Computed work function and density of states near the Fermi level for a set of films with (101) faces

The table below lists the work function and density of states near the Fermi level of 12 films with (101) faces. All values were calculated with LDA using CP2K. These calculations start from structures that had been relaxed with PBEsol, not with the method used for the values themselves.

| crystal | crystal structure | film | work function (eV) | DOS within 0.2 eV of the Fermi level (states/eV per atom) |
|---|---|---|---|---|
| Y2BiO2(101) | I4/mmm | 7.4 Å | 3.03 | 0.231 |
| CoNiSi4(101) | P4/mmm | 12.3 Å | 5.03 | 0.267 |
| Al3Cu2(101) | I4/mmm | 10.9 Å | 4.47 | 0.403 |
| Cu3SeO2(101) | – | 8 Å, Se at the surface | 5.05 | 0.553 |
| LaCo2P2(101) | I4/mmm | 7.1 Å | 4.50 | 0.613 |
| CaCo2As2(101) | I4/mmm | 7.4 Å | 4.61 | 0.629 |
| CuO(101) | – | 8 Å, O at the surface | 5.85 | 0.673 |
| MnAl(101) | P4/mmm | 8.5 Å | 4.71 | 0.773 |
| VSb2(101) | I4/mcm | 6.3 Å | 4.67 | 0.774 |
| Fe2B(101) | I4/mcm | 6.4 Å | 4.30 | 0.790 |
| TlNi2S2(101) | I4/mmm | 10.7 Å | 4.95 | 0.907 |
| Zr2Fe(101) | I4/mcm | 8.3 Å | 3.97 | 1.267 |

The work function ranges from 3.03 eV for Y2BiO2(101) to 5.85 eV for CuO(101). No clear connection between the density of states near the Fermi level and the work function can be seen among the crystals listed. The mean work function is 5.12 eV for the 3 crystals that contain copper, and 4.42 eV for those that do not.